The table below lists the defect formation energy, maximum shift of a host atom and gap between filled and empty levels of 14 point defects in crystals that contain niobium, all of which were calculated with r2SCAN in the unnamed plane-wave code.

| crystal | crystal structure | defect | defect formation energy (eV) | max. shift of a host atom (Å) | gap between filled and empty levels (eV) |
|---|---|---|---|---|---|
| K2TaNbO6 | P4/mmm | O interstitial, cell of 31 atoms | 4.7 | 0.317 | 0.96 |
| Li4Nb3Mn3Te2O16 | Cm | Li vacancy (site 1 of 4), cell of 27 atoms | 2.3 | 0.192 | 0.79 |
| TaNbO5 | Amm2 | O vacancy (next to 1 Nb and 1 Ta), +2.4% biaxial strain in the (001) plane, cell of 27 atoms | 6.1 | 0.503 | 0.32 |
| NaLiNb2O6 | R3 | Na-on-Li antisite, cell of 40 atoms | 0.3 | 0.127 | 3.66 |
| TaNb3Sb4 | Pmm2 | Sb-on-Ta antisite, cell of 32 atoms | 2.7 | 0.191 | 0.00 |
| Li2TaNbO6 | R3 | Li interstitial, cell of 41 atoms | −0.4 | 0.426 | 0.00 |
| NbIr2BiS8 | – | S vacancy (site 5 of 8), sheet, cell of 35 atoms | 0.9 | 0.400 | 0.05 |
| Nb2CO | Imm2 | O vacancy, cell of 35 atoms | 5.8 | 0.022 | 0.00 |
| NbCu3Se3S | R3m | S vacancy, cell of 31 atoms | 4.2 | 0.175 | 1.38 |
| Lu4NbAlO10 | Cc | O vacancy (site 5 of 10), cell of 31 atoms | 6.6 | 0.921 | 1.58 |
| LiNbO2 | P6_3/mmc | Li-on-Nb antisite, cell of 32 atoms | 2.2 | 0.067 | 0.00 |
| TaNbAl2O8 | Cm | O vacancy (site 8 of 8), cell of 35 atoms | 6.8 | 0.074 | 1.11 |
| KNbO3 | P4mm | K vacancy, cell of 29 atoms | 5.0 | 0.055 | 0.00 |
| Ba3Nb2ZnO9 | P-3m1 | Nb vacancy, cell of 29 atoms | 16.8 | 0.332 | 0.00 |

We see no clear relation between the maximum shift of a host atom and the gap between filled and empty levels in this table. The defects are neutral, and their energies refer to atoms exchanged with the pure elements.